# Computed ionisation energy, electron affinity and minimum direct gap for sheets that contain zirconium

Each of the 8 sheets that contain zirconium below appears with its ionisation energy, electron affinity and minimum direct gap. The values come from calculations with PBE in GPAW 26.7.0. The structures we use had previously been relaxed with a different method, PBE+D3(BJ).

```
crystal                     form  ionisation energy (eV)  electron affinity (eV)  minimum direct gap (eV)
ZrHf2S6                 2 layers                     6.3                    5.27                      1.6
ZrS2         parallel, S over Zr                     6.3                    5.55                      1.5
ZrHfS4              single layer                     6.4                    5.27                      1.1
ZrSe2               single layer                     6.2                    5.53                      1.1
ZrSeS       parallel, Se over Se                     5.7                    5.30                      1.1
ZrHf3Se4S4          single layer                     5.7                    5.13                      0.6
ZrHfSe2S2               2 layers                     5.7                    5.17                      0.6
ZrHf3Se8                2 layers                     5.4                    5.10                      0.4
```

The table shows a tendency for the minimum direct gap to increase along with the ionisation energy. Compare ZrHfS4 with ZrHf2S6: the ionisation energy of ZrHfS4, 6.4 eV, exceeds that of ZrHf2S6, 6.3 eV, yet the minimum direct gap of ZrHfS4, 1.1 eV, is smaller than the 1.6 eV of ZrHf2S6. The minimum direct gap ranges from 0.4 eV for ZrHf3Se8 to 1.6 eV for ZrHf2S6.